# Tabulated elastic constant C12, Debye temperature and shear modulus for crystals that contain bromine

Collected below are the elastic constant C12, Debye temperature and shear modulus of 9 crystals that contain bromine, obtained from PBE calculations carried out with SIESTA 5.4.2.

| crystal | structure | C12 (GPa) | elastic Debye temperature (K) | shear modulus (GPa) |
|---|---|---|---|---|
| CuAgBr2 | R3m | 27.00 | 109.73 | 4.8 |
| Tl3Br2Cl | P-6m2 | 13.84 | 97.59 | 5.7 |
| KTlBr2 | P-3m1 | 16.48 | 121.87 | 6.7 |
| Cs2InSbBr6 | Fm-3m | 6.06 | 129.79 | 7.2 |
| CsBr | CsCl type | 9.86 | 136.25 | 8.7 |
| BaBr2 | fluorite | 15.49 | 142.09 | 8.8 |
| Cu4Br3Cl | Pm-3m | 41.80 | 170.25 | 10.4 |
| Li3AuBr4 | I4/mmm | 22.59 | 186.74 | 12.3 |
| NaLiBrCl | R3m | 17.50 | 272.07 | 14.6 |

- Crystals with a higher Debye temperature tend to have a higher shear modulus as well.
- Counter to this trend, the Debye temperature of CuAgBr2 (109.73 K) is higher than that of Tl3Br2Cl (97.59 K), and yet the shear modulus of CuAgBr2 (4.8 GPa) is lower than that of Tl3Br2Cl (5.7 GPa).
- The highest shear modulus in the table, 14.6 GPa, belongs to NaLiBrCl, whereas CuAgBr2 has the lowest, 4.8 GPa.